Films with (11-20) faces that contain carbon: electron affinity and ionisation energy

Below are electron affinity and ionisation energy of 7 films with (11-20) faces that contain carbon. All values were calculated with LDA in CP2K 2026.2. The crystal structures were relaxed beforehand with PBEsol.

```
crystal        crystal structure   film  electron affinity (eV)  ionisation energy (eV)
Si2C(11-20)                 P3m1  6.4 Å                     5.0                     5.1
In2CS(11-20)                 R3m  5.7 Å                     4.6                     5.0
Al4C3(11-20)                R-3m  6.7 Å                     3.5                     4.9
SiPbC2(11-20)               P3m1  5.1 Å                     4.6                     4.7
SiGe2C(11-20)               P3m1  8.8 Å                     4.4                     4.5
ZrSiC2(11-20)                R3m  8.2 Å                     3.3                     4.0
Y2MgC2(11-20)              P-6m2  7.5 Å                     3.0                     3.1
```

Where the electron affinity is larger, the ionisation energy is usually higher too. Compare SiPbC2(11-20) and Al4C3(11-20): the electron affinity is larger for SiPbC2(11-20) (4.6 eV, against 3.5 eV), but the ionisation energy is lower (4.7 eV, against 4.9 eV). The highest ionisation energy belongs to Si2C(11-20) (5.1 eV), the lowest to Y2MgC2(11-20) (3.1 eV).